Table of distance to the site's neighbours and change in volume per atom for point defects in crystals that contain silicon

We calculate the distance to the site's neighbours and change in volume per atom of 12 point defects in crystals that contain silicon with PET-OMat-S, using UPET, and collect the results in the table below.

| crystal | crystal structure | defect | mean distance to neighbours (Å) | change in volume (%) |
|---|---|---|---|---|
| Si3Ge | Pm | Al-doped, cell of 24 atoms | 2.4309 | 0.9 |
| Mn3Fe3Si2 | R3m | 8.33% Cr | 2.4066 | -0.1 |
| Si6Ge5Sn | P3m1 | 5.56% Ga | 2.4638 | 0.5 |
| HfSiS | P4/nmm | Pb-doped, −1% biaxial strain in the (001) plane, cell of 24 atoms | 2.8811 | 3.6 |
| Si3Sn | P-4m2 | Ga-doped, +1.6% biaxial strain in the (001) plane, cell of 32 atoms | 2.4750 | 0.5 |
| Si5Ge3 | P-43m | As-doped, cell of 64 atoms | 2.4665 | 0.2 |
| MgSiN2 | R-3m | Au-doped, cell of 28 atoms | 2.2973 | 4.0 |
| NiRuSi4 | P4/mmm | Pt-doped, cell of 24 atoms | 2.5046 | 0.7 |
| GaNi6Si | P4/mmm | 8.33% Pt | 2.5398 | 3.6 |
| SiGe3 | P3m1 | 16.7% As | 2.5176 | 2.4 |
| SiSn | Cm | 25% Ga | 2.4937 | -6.2 |
| PdPt3Si4 | Pm | Al-doped, cell of 32 atoms | 2.6502 | 0.2 |

The distance to the site's neighbours is largest for Pb-doped HfSiS, at 2.8811 Å, and smallest for Au-doped MgSiN2, at 2.2973 Å. The distance to the site's neighbours and the change in volume per atom show no clear relation in this table. With distances to the site's neighbours of 2.4750 Å and 2.4937 Å, Ga-doped Si3Sn and SiSn with 25% Ga are close in distance to the site's neighbours, yet their changes in volume per atom (0.5 % against -6.2 %) are clearly apart.